# Mean nearest-neighbour distance, Poisson's ratio and density across crystals that contain cobalt

Using EAM as implemented in LAMMPS 22 Jul 2025, we obtain the mean nearest-neighbour distance, Poisson's ratio and density of 12 crystals that contain cobalt, shown in the table. The calculations do not produce the mean atomic mass, which follows from the chemical formula.

| crystal | structure | mean nearest-neighbour distance (Å) | Poisson's ratio | mean atomic mass (u) | density (g/cm³) |
|---|---|---|---|---|---|
| Fe2CoAg | Pmmm | 2.551 | 0.356 | 69.6 | 8.746 |
| CoNi3Pd2 | C2 | 2.585 | 0.352 | 74.6 | 9.895 |
| FeCoPd4 | Cm | 2.622 | 0.373 | 90.1 | 10.854 |
| Co2Cu2Ag | R-3m | 2.534 | 0.371 | 70.6 | 9.067 |
| Fe3CoNiPt | Amm2 | 2.505 | 0.384 | 80.0 | 11.448 |
| Co3Ni3Pd2 | Pm | 2.522 | 0.343 | 70.7 | 9.657 |
| Co3Pd | Pmmm | 2.525 | 0.358 | 70.8 | 9.594 |
| Co2CuAg | Cm | 2.563 | 0.370 | 72.3 | 9.170 |
| Fe2Co7Pt | P3m1 | 2.498 | 0.364 | 71.9 | 10.342 |
| CoNiCu2 | P4mm | 2.502 | 0.298 | 61.2 | 8.881 |
| AlCo2Cu | P-6m2 | 2.544 | 0.327 | 52.1 | 6.966 |
| Co2Ni2Ag | R-3m | 2.510 | 0.334 | 68.6 | 9.186 |

Crystals with a higher Poisson's ratio tend to have a higher mean atomic mass as well, although the trend is not strict. Compared with CoNi3Pd2, Co2Cu2Ag has a higher Poisson's ratio (0.371 against 0.352) but a lower mean atomic mass (70.6 u against 74.6 u), contrary to the trend. Of all crystals listed, Fe3CoNiPt shows the highest Poisson's ratio, at 0.384, while CoNiCu2 shows the lowest, at 0.298.